**Calculated transverse speed of sound and formation energy of crystals that contain sulfur**

The table below lists the transverse speed of sound and formation energy of 13 crystals that contain sulfur, calculated with MACE-MPA-0+D3(BJ) in MACE 0.3.16.

```
crystal,transverse speed of sound (km/s),formation energy (eV/atom)
ZnSO4 (F-43m),2.1,-1.535
Mg5ZnHg2Te4S4 (P1),1.5,-0.771
MgBeHg2S4 (P3m1),1.7,-0.650
Cd8Te6SeS (Pmm2),1.4,-0.413
Hg8Te6SeS (Pmm2),1.2,-0.114
Cd4TeSe2S (Cm),1.5,-0.528
VCu3Se3S (R3m),2.3,-0.459
Hg7Te5SeS (Cm),1.2,-0.115
KBiS2 (R-3m),2.2,-0.948
As4Te4SeS (P2/m),1.2,-0.056
Zr3Hf3S2N6O (Cm),2.9,-1.881
BaCSIN (P2_1/m),1.6,-1.083
Zn3Cd2HgS6 (Pm),2.1,-0.681
```

Averaged over the 6 crystals that contain tellurium, the transverse speed of sound is 1.3 km/s. For the others the average is 2.1 km/s. On the whole, the transverse speed of sound is lower where the formation energy is higher, though the tendency is not strict. Comparing VCu3Se3S with BaCSIN gives a counterexample. The formation energy is higher for VCu3Se3S (-0.459 eV/atom against -1.083 eV/atom), while the transverse speed of sound is higher (2.3 km/s against 1.6 km/s).

Calculations of this kind do not establish whether all of these crystals can be made, and some of them exist only on paper.